# Calculated mean nearest-neighbour distance, formation energy and maximum zone-centre phonon frequency without LO shift for crystals of the CsCl type

Using UPET with PET-OMat-S, the mean nearest-neighbour distance, formation energy and maximum zone-centre phonon frequency without LO shift of 8 crystals of the CsCl type were calculated, and they are listed in the following table.

```
crystal  mean nearest-neighbour distance (Å)  formation energy (eV/atom)  max. phonon at Γ, no LO shift (cm⁻¹)
AgMo                                    2.79                        0.97                                 165.6
TmHg                                    3.18                       -0.48                                  75.5
TiCo                                    2.58                       -0.40                                 218.6
AgPb                                    3.17                        0.08                                  70.7
TiAl                                    2.76                       -0.27                                 313.7
CoSi                                    2.41                       -0.41                                 264.9
LiPd                                    2.59                       -0.43                                 366.3
TiNb                                    2.83                        0.07                                 210.0
```

The largest mean nearest-neighbour distance belongs to TmHg, at 3.18 Å, while CoSi has the smallest, at 2.41 Å. The maximum zone-centre phonon frequency without LO shift and the mean nearest-neighbour distance tend to move in opposite directions: a higher maximum zone-centre phonon frequency without LO shift usually goes with a smaller mean nearest-neighbour distance. An exception is TiAl, whose maximum zone-centre phonon frequency without LO shift of 313.7 cm⁻¹ is higher than that of TiCo (218.6 cm⁻¹), while its mean nearest-neighbour distance, 2.76 Å, is larger than that of TiCo, 2.58 Å.